### Ionisation energy and electron affinity in a set of single layers

The ionisation energy and electron affinity shown below were not measured but calculated, with PBEsol+D3(BJ) in SIESTA 5.4.2, for 7 single layers. The structures used here were not relaxed with the same method but had been relaxed beforehand with r2SCAN+D3(BJ).

<table>
<tr><th>crystal</th><th>ionisation energy (eV)</th><th>electron affinity (eV)</th></tr>
<tr><td>SrSbSe2F</td><td>4.991</td><td>5.0</td></tr>
<tr><td>AlSe</td><td>4.998</td><td>3.4</td></tr>
<tr><td>BiSbTe2Se</td><td>5.182</td><td>4.4</td></tr>
<tr><td>Bi3SbTe6</td><td>5.239</td><td>4.4</td></tr>
<tr><td>Ge3As2P</td><td>5.411</td><td>3.7</td></tr>
<tr><td>In2SeS</td><td>5.492</td><td>3.6</td></tr>
<tr><td>GaInS3</td><td>6.637</td><td>4.5</td></tr>
</table>

For these crystals, the electron affinity varies without any clear link to the ionisation energy. Averaged over the 4 crystals that contain selenium, the ionisation energy is 5.166 eV. For all the other crystals, the average is 5.762 eV.

A similar ionisation energy does not guarantee a similar electron affinity, as SrSbSe2F and AlSe show. With 4.991 eV and 4.998 eV, their ionisation energy hardly differs, but the electron affinity is 5.0 eV and 3.4 eV respectively. Reading down the column, we find that the ionisation energy is highest for GaInS3, at 6.637 eV, and lowest for SrSbSe2F, at 4.991 eV.